Crystals of space group I-4: elastic constant C44, elastic constant C11 and Young's modulus

This table gives calculated values of the elastic constant C44, elastic constant C11 and Young's modulus for 8 crystals of space group I-4. The calculations were carried out with SevenNet-0 in SevenNet.

```
crystal    C44 (GPa)  C11 (GPa)  Young's modulus (GPa)
YTaGe2O8       53.21     344.04                  186.7
Si9C           46.72     137.68                  103.2
Sr2WTeO8       23.35     102.70                   66.4
ZnAlGaSe4      27.54      53.29                   51.5
AlIn4As5       22.50      69.55                   51.4
Li2ZnSnS4      24.51      47.95                   43.8
MgAg2SiS4      17.49      67.26                   37.5
ZnAgSbO4       17.88      64.40                   36.5
```

- A higher elastic constant C44 usually goes together with a higher Young's modulus in this table.
- The comparison of ZnAlGaSe4 with Sr2WTeO8 runs against this pattern. Although ZnAlGaSe4 has a higher elastic constant C44 (27.54 GPa versus 23.35 GPa), its Young's modulus of 51.5 GPa is lower than that of Sr2WTeO8 (66.4 GPa).
- Of the crystals listed, 3 contain zinc. Their mean Young's modulus is 43.9 GPa, while the mean for all others is 89.0 GPa.
- The values of Young's modulus span the interval between ZnAgSbO4, at 36.5 GPa, and YTaGe2O8, at 186.7 GPa.